For 14 crystals that contain lead, we calculated the volume per atom, band gap and effective electron mass with PBEsol in VASP, and the results are collected below. No calculation is needed for the mean atomic mass, which is fixed by the chemical formula.

| crystal | volume per atom (Å³) | mean atomic mass (u) | band gap (eV) | electron mass (mₑ) |
|---|---|---|---|---|
| BaZr2PbO6 (P4/mmm) | 14.43 | 62.3 | 3.303 | 0.911 |
| ZrSn2PbO6 (Fm-3m) | 14.49 | 63.2 | 1.743 | 0.256 |
| ZrTi2Pb3O9 (P4/mmm) | 12.83 | 63.5 | 1.592 | 0.720 |
| Sr3PbO4 (Pm-3m) | 16.99 | 66.8 | 1.490 | 0.313 |
| Zr2SnPb3O9 (P4mm) | 14.19 | 71.1 | 2.261 | 0.342 |
| CaPbS2 (R-3m) | 24.23 | 77.8 | 1.608 | 0.263 |
| Ta2PbBi2O9 (I4/mmm) | 13.44 | 80.8 | 1.916 | 0.443 |
| MgPbSeS (P-6m2) | 22.99 | 85.6 | 0.670 | 0.687 |
| Pb2Bi2O7 (Fd-3m) | 14.69 | 85.9 | 1.791 | 2.422 |
| HfPbO3 (P6_3/mmc) | 14.40 | 86.7 | 2.947 | 0.450 |
| Cd5PbTeSe5 (Cm) | 30.07 | 107.6 | 1.054 | 0.327 |
| Cd2PbSe3 (Imm2) | 31.44 | 111.5 | 1.415 | 0.339 |
| Cs3RbPb4Br12 (Im-3m) | 40.43 | 113.6 | 1.430 | 0.191 |
| CdPb3Te3Se (Amm2) | 31.48 | 149.5 | 0.320 | 0.209 |

There is a general tendency here: where the band gap is larger, the volume per atom is usually smaller. One exception is BaZr2PbO6 against ZrTi2Pb3O9: BaZr2PbO6 has the larger band gap (3.303 eV against 1.592 eV), yet its volume per atom is larger, at 14.43 Å³ compared with 12.83 Å³.

Measured band gaps are usually larger than those calculated with PBEsol.